Results for crystals that contain nickel: shear modulus, density, elastic constant C44 and elastic constant C12

The table lists shear modulus, density, elastic constant C44 and elastic constant C12 for 11 crystals that contain nickel, calculated with SevenNet-l3i5 in SevenNet.

| crystal | shear modulus (GPa) | density (g/cm³) | C44 (GPa) | C12 (GPa) |
|---|---|---|---|---|
| Ni3Sn (Cu3Au type) | 59.21 | 9.47 | 75.01 | 134.80 |
| LiNi2Si (P6_3/mmc) | 53.28 | 5.19 | 41.05 | 115.75 |
| CoNiCu3Pt (P4mm) | 47.67 | 11.35 | 101.30 | 112.36 |
| Mn2Ni5Pt (P4/mmm) | 67.62 | 10.32 | 86.95 | 94.06 |
| Ni7Au (P4/mmm) | 65.31 | 10.75 | 98.68 | 129.47 |
| VCoNiSi6 (I4mm) | 36.97 | 4.50 | 70.31 | 160.39 |
| TiNiGe (half-Heusler) | 53.28 | 6.69 | 51.04 | 132.61 |
| CoNiCu2 (P4mm) | 71.06 | 8.98 | 102.33 | 105.96 |
| Fe4Ni3 (I4mm) | 73.23 | 8.32 | 115.06 | 34.98 |
| FeNiW6 (Pm-3) | 87.36 | 16.69 | 58.35 | 126.13 |
| Al3Ni2Rh (P-3m1) | 36.96 | 6.59 | 30.16 | 138.38 |

For the elastic constant C44, the two ends of the table are Al3Ni2Rh at 30.16 GPa and Fe4Ni3 at 115.06 GPa. Crystals with a higher elastic constant C44 mostly have a lower elastic constant C12. An exception appears with Ni3Sn (elastic constant C44 75.01 GPa, elastic constant C12 134.80 GPa) and LiNi2Si (elastic constant C44 41.05 GPa, elastic constant C12 115.75 GPa): the crystal with the higher elastic constant C44, Ni3Sn, has the higher elastic constant C12.